# Minimum direct gaps of crystals that contain zirconium

We now look at 10 crystals that contain zirconium. Their minimum direct gaps, as given below, come from LDA calculations carried out in VASP. The crystal structures were not relaxed with the same method. That step had already been done with PBE. The mean atomic mass is simply worked out from the formula, so it is not a result of the calculations. These calculations are silent on whether the crystals can be made in practice. Several of them may exist only on paper.

```
crystal     structure  mean atomic mass (u)  minimum direct gap (eV)
ZrO2             Pbcn                  41.1                      4.2
Zr2HfO6         P-3m1                  50.8                      3.5
BaCaZr2O6        Amm2                  45.6                      3.6
ZrTi2Pb3O9       P4mm                  63.5                      2.8
Sr2ZrTiO6        Amm2                  41.0                      3.2
ZrTiSn2O6        Pmm2                  47.3                      1.6
ZrHfTi2O8        Cmm2                  41.1                      2.3
Zr3TiS8          Amm2                  48.2                      0.4
Sr2ZrTiO6        P4mm                  41.0                      2.2
Ba2ZrSi2O8       P4bm                  42.3                      4.3
```

For this set of crystals, the minimum direct gap and the mean atomic mass vary without any clear link between them. Averaged over the 6 crystals that contain titanium, the minimum direct gap is 2.1 eV, compared with 3.9 eV for the remaining crystals. The minimum direct gap ranges from 0.4 eV for Zr3TiS8 up to 4.3 eV for Ba2ZrSi2O8.